### Calculated volume per atom and density for crystals that contain rhodium

For 14 crystals that contain rhodium we calculated volume per atom and density with r2SCAN, using the unnamed code, and collected the results in the table. The mean atomic mass is not a result of the calculations. It follows directly from the formula.

| crystal | structure | mean atomic mass (u) | volume per atom (Å³) | density (g/cm³) |
|---|---|---|---|---|
| LaRhGe3 | I4mm | 92 | 19.8 | 7.69 |
| RhIr2B2 | I4/mmm | 102 | 11.3 | 14.98 |
| YRh2 | cubic Laves | 98 | 17.6 | 9.29 |
| LaIn2Rh | Cmcm | 118 | 23.3 | 8.42 |
| TiRh3 | Cu3Au type | 89 | 14.0 | 10.61 |
| Rb2TlRhF6 | Fm-3m | 59 | 18.8 | 5.22 |
| TiRh | P4/mmm | 75 | 14.7 | 8.50 |
| Rh2Ge | Pnma | 93 | 13.9 | 11.08 |
| LaRhSi3 | I4mm | 65 | 18.0 | 6.02 |
| Fe2Rh | cubic Laves | 72 | 12.8 | 9.26 |
| AgRh | WC type | 105 | 15.4 | 11.37 |
| La2In8Rh | P4/mmm | 118 | 25.2 | 7.77 |
| TlRhO2 | R-3m | 85 | 13.8 | 10.21 |
| RhSb | zinc blende | 112 | 25.1 | 7.43 |

The volume per atom ranges from 11.3 Å³ for RhIr2B2 up to 25.2 Å³ for La2In8Rh. There is a tendency for the volume per atom to be smaller in crystals whose density is higher. An exception appears with AgRh (density 11.37 g/cm³, volume per atom 15.4 Å³) and Fe2Rh (density 9.26 g/cm³, volume per atom 12.8 Å³): the crystal with the higher density, AgRh, has the larger volume per atom. AgRh is denser than Fe2Rh even though its volume per atom is larger. The reason is that its atoms are heavier on average, 105 u against 72 u. La2In8Rh and Rb2TlRhF6 also go against the tendency. The density of La2In8Rh is higher, at 7.77 g/cm³ compared with 5.22 g/cm³ for Rb2TlRhF6, but its volume per atom is larger, with 25.2 Å³ against 18.8 Å³. The higher density of La2In8Rh comes from its heavier atoms: the mean atomic mass is 118 u for La2In8Rh and 59 u for Rb2TlRhF6. This outweighs the larger volume per atom of La2In8Rh. With a density of 8.42 g/cm³ for LaIn2Rh and 8.50 g/cm³ for TiRh, the two are close in density. Their volumes per atom, 23.3 Å³ and 14.7 Å³, are clearly apart. Averaged over the 4 crystals that contain lanthanum, the volume per atom is 21.6 Å³, against 15.7 Å³ for the rest.